# Calculated surface energy, ionisation energy, minimum direct gap and mean nearest-neighbour distance of films that contain cadmium

The values below are calculated, not measured. They give the surface energy, ionisation energy, minimum direct gap and mean nearest-neighbour distance of 15 films that contain cadmium, from PBEsol runs in VASP 6.6.1.

\begin{tabular}{lrrrrrr}
\hline
crystal & crystal structure & film & surface energy (J/m²) & ionisation energy (eV) & minimum direct gap (eV) & mean nearest-neighbour distance (Å) \\
\hline
Cd5TeS4(11-20) & R3m & 8.4 Å & 0.32 & 5.661 & 1.4 & 2.51 \\
Cd2PI(11-20) & P3m1 & 8.7 Å & 0.25 & 5.290 & 1.3 & 2.56 \\
ZnCdO2(11-20) & R3m & 6.7 Å & 0.76 & 5.785 & 0.9 & 1.96 \\
Zn4CdSe5(11-20) & R3m & 8.1 Å & 0.36 & 5.710 & 1.7 & 2.42 \\
Cd3TeSeS(100) & Imm2 & 8.7 Å & 0.31 & 5.415 & 1.2 & 2.57 \\
CdCl2(001) & Pnnm & 7.8 Å & 0.23 & 7.713 & 2.9 & 2.51 \\
CdSb(010) & Pbca & 4.1 Å & 0.35 & 4.523 & 1.2 & 2.77 \\
CaCdS2O8(010) & Amm2 & 10.4 Å & 0.24 & 7.586 & 3.7 & 1.62 \\
SrCd2Sb2(11-20) & P-3m1 & 9.4 Å & 0.53 & 3.966 & 0.7 & 2.92 \\
MgCdTe2(11-20) & P3m1 & 9.2 Å & 0.28 & 5.675 & 2.1 & 2.75 \\
CdHg2Te3(11-20) & P3m1 & 9.2 Å & 0.20 & 5.018 & 0.8 & 2.77 \\
Cd4Te2SeS(010) & Cm & 8.8 Å & 0.26 & 5.522 & 1.4 & 2.59 \\
Cd2SeS(11-20) & P3m1 & 6.3 Å & 0.36 & 5.953 & 1.9 & 2.51 \\
V2Cd2O7(110) & C2/m & 5.4 Å & 0.48 & 7.333 & 2.6 & 1.80 \\
ZnCdSe2(11-20) & R3m & 8.3 Å & 0.32 & 5.731 & 1.6 & 2.46 \\
\hline
\end{tabular}

The mean nearest-neighbour distance is largest for SrCd2Sb2(11-20) (2.92 Å) and smallest for CaCdS2O8(010) (1.62 Å). Crystals with a higher ionisation energy mostly have a smaller mean nearest-neighbour distance. There are exceptions. Compare CdCl2(001) and ZnCdO2(11-20): ionisation energy 7.713 eV and 5.785 eV, mean nearest-neighbour distance 2.51 Å and 1.96 Å. Here the crystal with the higher ionisation energy has the larger mean nearest-neighbour distance, against the trend. ZnCdO2(11-20) and MgCdTe2(11-20) have nearly the same ionisation energy: 5.785 eV and 5.675 eV. Their mean nearest-neighbour distance differs clearly, 1.96 Å against 2.75 Å.